Here we give calculated maximum atomic spin moment and work function for 7 films with (110) faces. All values come from PBE runs in VASP. Before these calculations, the crystal structures were relaxed with PBEsol.

```json
[
  {"crystal": "BeCoNiGe(110)", "crystal structure": "F-43m", "film": "3.9 Å", "max. spin moment of an atom (μB)": 0.00, "work function (eV)": 4.698},
  {"crystal": "NiAu2(110)", "crystal structure": "–", "film": "9 Å, Ni at the surface", "max. spin moment of an atom (μB)": 0.55, "work function (eV)": 4.658},
  {"crystal": "MnPtAs(110)", "crystal structure": "half-Heusler", "film": "4.2 Å", "max. spin moment of an atom (μB)": 3.94, "work function (eV)": 4.413},
  {"crystal": "Fe2RuPb(110)", "crystal structure": "Heusler", "film": "6.5 Å", "max. spin moment of an atom (μB)": 2.79, "work function (eV)": 4.282},
  {"crystal": "AlFe(110)", "crystal structure": "CsCl type", "film": "8.0 Å", "max. spin moment of an atom (μB)": 2.04, "work function (eV)": 4.547},
  {"crystal": "AlFeCo2(110)", "crystal structure": "Heusler", "film": "4.0 Å", "max. spin moment of an atom (μB)": 2.67, "work function (eV)": 4.684},
  {"crystal": "Ni(110)", "crystal structure": "fcc", "film": "9.8 Å", "max. spin moment of an atom (μB)": 0.75, "work function (eV)": 4.476}
]
```

The largest maximum atomic spin moment in the table belongs to MnPtAs(110) (3.94 μB), the smallest to BeCoNiGe(110) (0.00 μB). On the whole, entries whose maximum atomic spin moment is larger show a smaller work function.

AlFeCo2(110) runs against this trend: its maximum atomic spin moment is larger than that of Ni(110) (2.67 μB against 0.75 μB), yet its work function, at 4.684 eV, is larger than the 4.476 eV of Ni(110). Mean maximum atomic spin moment: 0.43 μB for the 3 crystals that contain nickel, 2.86 μB for the others.